## Degree of spin polarisation near the Fermi level, net spin moment per atom and volume per atom of crystals of two elements

This table covers 7 crystals of two elements. For each, it gives the degree of spin polarisation near the Fermi level, net spin moment per atom and volume per atom, calculated with BLYP in SIESTA 5.4.2.

| crystal | degree of spin polarisation (%) | net moment per atom (μB) | volume per atom (Å³) |
|---|---|---|---|
| Co3Pd (C2/m) | 74.7 | 1.4 | 12.807 |
| CoNi (NiAs type) | 72.8 | 1.2 | 11.242 |
| CoRu (CsCl type) | 37.5 | 0.9 | 13.169 |
| CoRu (NiAs type) | 13.5 | 0.8 | 13.059 |
| TiCo (CsCl type) | 34.0 | 0.4 | 13.702 |
| VO2 (P4_2/mnm) | 99.4 | 0.3 | 10.262 |
| CoRu3 (Pmm2) | 0.9 | 0.2 | 13.696 |

Volume per atom and degree of spin polarisation near the Fermi level mostly run in opposite directions. A larger volume per atom usually comes with a lower degree of spin polarisation near the Fermi level. Compare Co3Pd with CoNi. The volume per atom of Co3Pd is larger, at 12.807 Å³ against 11.242 Å³. But its degree of spin polarisation near the Fermi level is higher, at 74.7 % against 72.8 %. The volume per atom ranges from 10.262 Å³ for VO2 to 13.702 Å³ for TiCo. For the 3 crystals that contain ruthenium, the volume per atom averages 13.308 Å³. The remaining crystals average 12.003 Å³. With BLYP, calculated volumes usually exceed measured ones slightly. The densities are correspondingly slightly low.